All values below are calculated results, not measurements: Young's modulus, net spin moment per atom and Poisson's ratio of 6 crystals that contain titanium, obtained with PBEsol using the unnamed plane-wave code.

| crystal | Young's modulus (GPa) | net moment per atom (μB) | Poisson's ratio |
|---|---|---|---|
| TiTaCN (P-6m2) | 313.92 | 0.038 | 0.314 |
| KBaTi2O6 (Fm-3m) | 249.29 | 0.083 | 0.253 |
| Ti2CoW (P4/mmm) | 183.42 | 0.000 | 0.346 |
| TiZnNi3SiO8 (R3m) | 182.48 | 0.429 | 0.350 |
| YTiTa2O8 (C2) | 171.15 | 0.083 | 0.337 |
| TiCrSiC3 (P3m1) | 101.65 | 0.281 | 0.411 |

The highest Poisson's ratio in the table belongs to TiCrSiC3 (0.411), the lowest to KBaTi2O6 (0.253). Young's modulus and Poisson's ratio run against each other here: a higher Young's modulus mostly comes with a lower Poisson's ratio. Compare TiTaCN with KBaTi2O6: Young's modulus 313.92 GPa against 249.29 GPa, so TiTaCN has the higher Young's modulus. Its Poisson's ratio, 0.314, is still higher than the 0.253 of KBaTi2O6. For the 3 entries that contain oxygen, the average Poisson's ratio comes to 0.313, and for the remainder to 0.357.